# Density and volume per atom of crystals of space group P4/mmm that contain phosphorus

This entry gives density and volume per atom for 16 crystals of space group P4/mmm that contain phosphorus. The values come from PBE calculations in VASP 6.6.1. Unlike the other columns, the mean atomic mass is derived from the formula.

| crystal | density (g/cm³) | mean atomic mass (u) | volume per atom (Å³) |
|---|---|---|---|
| PTe3 | 6.838 | 103.44 | 25.12 |
| CuP | 5.809 | 47.26 | 13.51 |
| GaIn5P6 | 5.546 | 69.14 | 20.70 |
| GaIn3P2 | 5.060 | 79.36 | 26.04 |
| Sn3P4 | 5.019 | 68.58 | 22.69 |
| NiP2 | 4.828 | 40.21 | 13.83 |
| ScSb2P3 | 4.700 | 63.57 | 22.46 |
| GeP3 | 4.431 | 41.39 | 15.51 |
| YCuBP | 4.399 | 48.56 | 18.33 |
| Si2GeP3 | 3.956 | 36.95 | 15.51 |
| CsP4 | 3.749 | 51.36 | 22.75 |
| ScB2P3 | 3.140 | 26.58 | 14.06 |
| ScAl2P3 | 3.131 | 31.97 | 16.95 |
| CsNaP2 | 3.120 | 54.46 | 28.99 |
| Be2SbP3 | 3.060 | 38.78 | 21.05 |
| SrCaLi2P2 | 2.572 | 33.92 | 21.90 |

CsNaP2 has the largest volume per atom in the table, 28.99 Å³. CuP has the smallest volume per atom, 13.51 Å³. The volume per atom follows the mean atomic mass in most cases. A higher mean atomic mass tends to mean a larger volume per atom.

Compare CuP with ScAl2P3. CuP has the higher mean atomic mass (47.26 u against 31.97 u), but its volume per atom is smaller (13.51 Å³ against 16.95 Å³). GaIn5P6 against CsP4 is likewise an exception. Mean atomic mass: 69.14 u for GaIn5P6, 51.36 u for CsP4. Volume per atom: 20.70 Å³ for GaIn5P6, 22.75 Å³ for CsP4. So GaIn5P6 has the higher mean atomic mass but the smaller volume per atom.

Densities from PBE are usually slightly low, because its volumes are slightly large.